Crystals of two elements: degree of spin polarisation near the Fermi level and net spin moment per atom

For 16 crystals of two elements, the degree of spin polarisation near the Fermi level and net spin moment per atom listed here were obtained from calculations with revPBE, carried out in SIESTA.

```
crystal,degree of spin polarisation (%),net moment per atom (μB)
ZrCu (CsCl type),9.15,0.00
Ni4N (Pm-3m),63.01,0.36
NiPt (R-3m),71.37,0.53
CoCu2 (P-3m1),59.00,0.55
Ni3Pt (Cu3Au type),75.92,0.64
IrRu (CsCl type),1.92,0.69
FePd3 (Cu3Au type),46.57,1.07
MnPt3 (Cu3Au type),17.55,1.08
FePt3 (Cu3Au type),31.11,1.09
Co2Cu (P4/mmm),79.56,1.21
FeNi3 (Cu3Au type),58.87,1.24
MnNi3 (Cu3Au type),9.69,1.27
MnZn (CsCl type),38.00,1.64
FeNi (R-3m),67.03,1.68
FeNi (P4/mmm),51.21,1.69
FeNi (CsCl type),80.46,1.82
```

The net spin moment per atom ranges from 0.00 μB for ZrCu to 1.82 μB for FeNi (CsCl type). For the crystals listed, knowledge of the net spin moment per atom gives little indication of the degree of spin polarisation near the Fermi level.

The series FeNi3 1.24 μB, FePd3 1.07 μB, FePt3 1.09 μB differs in one element only, taken successively down a group, but the net spin moment per atom does not change monotonically. The mean net spin moment per atom is 1.43 μB for the 6 crystals that contain iron, as against 0.80 μB for the rest of the table.